## Progress table: band gaps of crystals of space group P6_222

I have now computed band gaps for 7 crystals of space group P6_222 with MS2, running GPAW 26.7.0, and the results are collected in the following table. Before these calculations, the structures had been relaxed with PBEsol. The mean atomic mass in the table is not a calculated result. It follows directly from the formula of each crystal.

```
crystal	mean atomic mass (u)	band gap (eV)
SiO2	20	6.0
TiO2	27	3.9
GeO2	35	3.6
ZnTe	96	0.8
CdTe	120	0.4
TaGe2	109	0.0
TaSi2	79	0.0
```

As far as I can see, the mean atomic mass tends to run against the band gap: where the band gap is larger, the mean atomic mass is usually lower. The trend fails for CdTe and TaSi2. CdTe leads in band gap, 0.4 eV to 0.0 eV, and yet its mean atomic mass of 120 u is higher than the 79 u of TaSi2. For the 3 entries that contain oxygen, I get a mean band gap of 4.5 eV. The other crystals give a mean of 0.3 eV.